Record of band gaps for crystals of space group P1

This entry records the band gaps of 10 crystals of space group P1. The values came from PBEsol calculations run in SIESTA. Structures used here came from an earlier relaxation with r2SCAN. Mean atomic masses were taken from the formulas, not from the calculations.

```
crystal        band gap (eV)  mean atomic mass (u)
Zn4Sn4Sb2AsP5           0.25                  75.6
AlCd2AgTe4              0.18                 108.8
Zn2Pb2SbAsP2            0.00                 100.5
Zn2Si2SbAsP2            0.82                  55.7
Cd2Ge2Bi2AsP            0.00                 111.7
Cu5SbAsO10              0.00                  39.7
Zn2HgTe3                0.23                 119.0
Zn2Sn2SbAsP2            0.18                  78.4
Zn2Ge2SbAsP2            0.50                  66.8
MgGeSbAs                0.00                  73.4
```

With one element replaced by the next one down its group, the band gap went down each time (Zn2Si2SbAsP2 0.82 eV, Zn2Ge2SbAsP2 0.50 eV, Zn2Sn2SbAsP2 0.18 eV, Zn2Pb2SbAsP2 0.00 eV). The band gap and the mean atomic mass did not follow each other in any clear way here. Averaged over the 6 crystals that contain zinc, the band gap was 0.33 eV, against 0.04 eV for the rest.